Transverse speed of sound and maximum zone-centre phonon frequency without LO shift for a set of crystals with the antifluorite structure

For 7 crystals with the antifluorite structure, the transverse speed of sound and maximum zone-centre phonon frequency without LO shift were calculated with HSE06, using the unnamed code. The values are collected below.

```
crystal  transverse speed of sound (km/s)  max. phonon at Γ, no LO shift (cm⁻¹)
Zn2Sn                                1.21                                   136
In2Pd                                1.77                                   149
Zn2Ge                                2.06                                   157
In2Rh                                1.91                                   163
Cd2Si                                1.96                                   177
Zn2Si                                2.57                                   231
Al2Co                                3.48                                   334
```

The highest maximum zone-centre phonon frequency without LO shift in the set belongs to Al2Co at 334 cm⁻¹, the lowest to Zn2Sn at 136 cm⁻¹. Crystals with a higher maximum zone-centre phonon frequency without LO shift mostly have a higher transverse speed of sound as well, though not in every case.

This does not hold for In2Rh against Zn2Ge. With 163 cm⁻¹ its maximum zone-centre phonon frequency without LO shift is higher than the 157 cm⁻¹ of Zn2Ge, but its transverse speed of sound is lower: 1.91 km/s compared with 2.06 km/s. For Zn2Si 231 cm⁻¹, Zn2Ge 157 cm⁻¹, Zn2Sn 136 cm⁻¹, where one element moves down its group, the maximum zone-centre phonon frequency without LO shift goes down at each step.